# Crystals that contain molybdenum: maximum atomic spin moments

Calculations with PW91 in VASP were carried out for 11 crystals that contain molybdenum, and the resulting maximum atomic spin moments are tabulated below. The calculations were based on structures previously relaxed with PBE. Values of the mean atomic mass derive from the formula rather than from the calculations.

\begin{tabular}{lrr}
\hline
crystal & max. spin moment of an atom (μB) & mean atomic mass (u) \\
\hline
MoO2 (P4\_2/mnm) & 1.697 & 43 \\
Cs2LiMoF6 (Fm-3m) & 2.515 & 48 \\
ZrHfMo2O8 (P2/m) & 1.799 & 49 \\
Cs2NaMoF6 (Fm-3m) & 2.517 & 50 \\
Cs2ZnMoF6 (Fm-3m) & 1.669 & 54 \\
ZrFe3Mo3Si6 (Cmm2) & 1.891 & 55 \\
Cs2CdMoF6 (Fm-3m) & 1.670 & 59 \\
Ti3Mo (Fm-3m) & 0.563 & 60 \\
Cs2TlMoF6 (Fm-3m) & 2.518 & 68 \\
Zr4Fe3Mo5 (C2/m) & 1.393 & 84 \\
Au7Mo (Im-3m) & 2.654 & 184 \\
\hline
\end{tabular}

The largest maximum atomic spin moment in the table is found for Au7Mo (2.654 μB), the smallest for Ti3Mo (0.563 μB). The mean atomic mass and the maximum atomic spin moment do not appear to be related in any clear way here. The mean atomic mass of Cs2CdMoF6 (59 u) is close to that of Ti3Mo (60 u), while the maximum atomic spin moment differs markedly: 1.670 μB against 0.563 μB.